# Effective hole mass and Poisson's ratio of crystals of space group Imm2

Here we compare effective hole mass and Poisson's ratio for 16 crystals of space group Imm2. The values come from calculations with PBEsol, run in the unnamed plane-wave code.

```
crystal,hole mass (mₑ),Poisson's ratio
SrHf2PbO6,1.795,0.290
HfSiGeSnO8,1.569,0.285
TiSiGeSnO8,1.552,0.277
SiGeSnPbO8,1.444,0.306
Ge3Sn3N8,0.749,0.252
AlGa2N3,0.466,0.261
Al5Sb3As2,0.324,0.270
Ge2SnC3,0.319,0.200
Al3SbAsP,0.242,0.275
Al2In3P5,0.235,0.287
Cd3SeS2,0.224,0.368
ZnCdHgS3,0.213,0.357
Zn3Te2Se,0.192,0.297
Ga5As2P3,0.161,0.241
TaNbN2,0.157,0.202
MgCdHg3S5,0.151,0.373
```

Compare Poisson's ratio with effective hole mass. No clear pattern emerges in this table. The 3 crystals that contain cadmium have a mean Poisson's ratio of 0.366. The others average 0.265.